**Calculated minimum direct gaps for crystals that contain lithium**

The minimum direct gaps shown here for 15 crystals that contain lithium were obtained by calculation, with PBE0@PBE as the method and GPAW as the program. For the structures themselves we relied on a previous relaxation with PBEsol. The mean atomic mass comes straight from the formula and is not an outcome of the calculations.

```
crystal                    mean atomic mass (u)  minimum direct gap (eV)
LiZnN (half-Heusler)                         29                      2.5
LiMg14SbO16 (P4/mmm)                         23                      2.9
Li12Au4SO11 (Amm2)                           39                      3.7
Li2YBiS4 (C2/m)                              55                      3.8
Rb2LiRhCl6 (P-3m1)                           49                      4.1
LiMgN (half-Heusler)                         15                      4.2
LiNbCl6 (R-3)                                39                      4.5
LiNbO3 (R-3c)                                30                      5.3
BaSrLi2Br6 (P4/mmm)                          72                      5.4
LiNbZnO4 (P4_122)                            33                      5.8
Li2TaSbO6 (R-3)                              41                      6.1
Li2S (antifluorite)                          15                      6.1
LiGaO2 (R-3m)                                27                      6.6
Li8ZrO6 (R-3)                                16                      8.0
BaLiF3 (cubic perovskite)                    40                      9.7
```

No crystal in the table exceeds BaLiF3 in minimum direct gap, which reaches 9.7 eV there, and none falls below LiZnN, at 2.5 eV. Knowing the minimum direct gap of a crystal in this table tells us little about its mean atomic mass. By minimum direct gap alone, LiNbO3 (5.3 eV) and BaSrLi2Br6 (5.4 eV) are hard to tell apart. Their mean atomic masses, 30 u and 72 u, are clearly different.